## Point defects in crystals that contain nickel compared by maximum atomic spin moment and density of states near the Fermi level

The following table gathers the maximum atomic spin moment and density of states near the Fermi level of 14 point defects in crystals that contain nickel. All values come from calculations with LDA, carried out in SIESTA 5.4.2. The crystal structures used here had been relaxed beforehand with PBEsol.

| crystal | crystal structure | defect | max. spin moment of an atom (μB) | DOS within 0.4 eV of the Fermi level (states/eV per atom) |
|---|---|---|---|---|
| Li2FeNiO4 | I-4m2 | Ni vacancy, cell of 31 atoms | 2.64 | 0.405 |
| Cr2NiO4 | spinel | Cu-doped, cell of 28 atoms | 2.56 | 0.538 |
| CoNiO3 | R-3 | Li interstitial, cell of 41 atoms | 0.76 | 0.596 |
| CaNi4O8 | R-3m | Co-doped, cell of 26 atoms | 1.08 | 0.614 |
| MnNiP | P-62m | 16.7% Cu | 2.13 | 0.699 |
| ZnNi | P4/mmm | 25% Fe | 1.92 | 0.746 |
| NiO | rock salt | 25% Li | 0.00 | 0.762 |
| CoNi2Cu3 | P3m1 | 12.5% Ga | 1.48 | 0.818 |
| FeCoNiPt | Pmmm | 25% Zn | 2.86 | 0.856 |
| FeNiPdPt | Pmmm | 25% Co | 2.99 | 0.916 |
| Fe3Co2Ni3 | P-4m2 | 16.7% Zn | 2.57 | 1.015 |
| NiPd | P4mm | 16.7% Ag | 0.72 | 1.423 |
| Ni2Pt | P-3m1 | 5.56% Ag, −3% biaxial strain in the (0001) plane | 0.69 | 1.443 |
| Ni2Pd | P-3m1 | Pd vacancy, cell of 26 atoms | 0.77 | 1.576 |

The density of states near the Fermi level is highest for the Pd vacancy in Ni2Pd, where it reaches 1.576 states/eV per atom, and lowest for the Ni vacancy in Li2FeNiO4, where it comes to 0.405 states/eV per atom. The density of states near the Fermi level does not appear to follow the maximum atomic spin moment in any clear way across this table.